# Results for crystals that contain silicon: elastic constant C44 and elastic constant C13

The table below covers 9 crystals that contain silicon. Its columns give the elastic constant C44 and elastic constant C13. None of these values was measured. They come from PET-MAD-S 1.6 calculations in UPET. The mean atomic mass is not a calculated result. It follows from the formula.

| crystal | C44 (GPa) | C13 (GPa) | mean atomic mass (u) |
|---|---|---|---|
| Na2CdSiS4 (I-42m) | 3.5 | 29.71 | 39.3 |
| Si6GeSn3 (R3m) | 33.0 | 35.37 | 59.7 |
| SiGe9 (R3m) | 34.0 | 33.40 | 68.2 |
| Si4Ge2SnC3 (R3m) | 45.5 | 77.07 | 41.2 |
| TiNbSi (P3m1) | 59.9 | 111.50 | 56.3 |
| Si5Ge2SnC4 (P3m1) | 68.9 | 84.84 | 37.7 |
| YFe2Si2 (I4/mmm) | 74.9 | 88.71 | 51.4 |
| Zr3VRu3Si2 (P-62m) | 93.0 | 120.47 | 76.0 |
| TaSi5C6 (P3m1) | 112.8 | 81.66 | 32.8 |

Of all crystals here, TaSi5C6 has the highest elastic constant C44: 112.8 GPa. Na2CdSiS4 has the lowest elastic constant C44: 3.5 GPa. Crystals with a higher elastic constant C44 tend to have a higher elastic constant C13 as well. Take TaSi5C6 and TiNbSi. The elastic constant C44 of TaSi5C6 is higher, 112.8 GPa against 59.9 GPa. But its elastic constant C13 is lower, 81.66 GPa against 111.50 GPa.